Calculated Poisson's ratio and minimum optical phonon frequency of crystals that contain nitrogen

Below are the calculated Poisson's ratio and minimum optical phonon frequency of 8 crystals that contain nitrogen. All values come from MACE-MPA-0 calculations in MACE 0.3.16.

```json
[
  {"crystal": "Li5TiAs2N (P4/mmm)", "Poisson's ratio": 0.196, "min. optical phonon at Γ (cm⁻¹)": -284},
  {"crystal": "Hf3C2N (P-3m1)", "Poisson's ratio": 0.217, "min. optical phonon at Γ (cm⁻¹)": 91},
  {"crystal": "HfTi3VN5 (Cm)", "Poisson's ratio": 0.265, "min. optical phonon at Γ (cm⁻¹)": 122},
  {"crystal": "YAlIn2N4 (I4/mmm)", "Poisson's ratio": 0.272, "min. optical phonon at Γ (cm⁻¹)": -341},
  {"crystal": "HfNbN2 (Pmmn)", "Poisson's ratio": 0.272, "min. optical phonon at Γ (cm⁻¹)": 125},
  {"crystal": "Ti4V4CN7 (Amm2)", "Poisson's ratio": 0.274, "min. optical phonon at Γ (cm⁻¹)": 75},
  {"crystal": "Hf2TiTaN4 (P2/m)", "Poisson's ratio": 0.321, "min. optical phonon at Γ (cm⁻¹)": 53},
  {"crystal": "In6P5N (P31m)", "Poisson's ratio": 0.327, "min. optical phonon at Γ (cm⁻¹)": 59}
]
```

In6P5N shows the highest Poisson's ratio in the table, 0.327, while Li5TiAs2N shows the lowest, 0.196. Within this set, knowing the Poisson's ratio of a crystal says little about its minimum optical phonon frequency.

Negative entries in the phonon table denote imaginary frequencies. Their presence indicates that the structure is not stable in this form. Some of these crystals exist only on paper, and calculations of this kind do not show which of them can be made.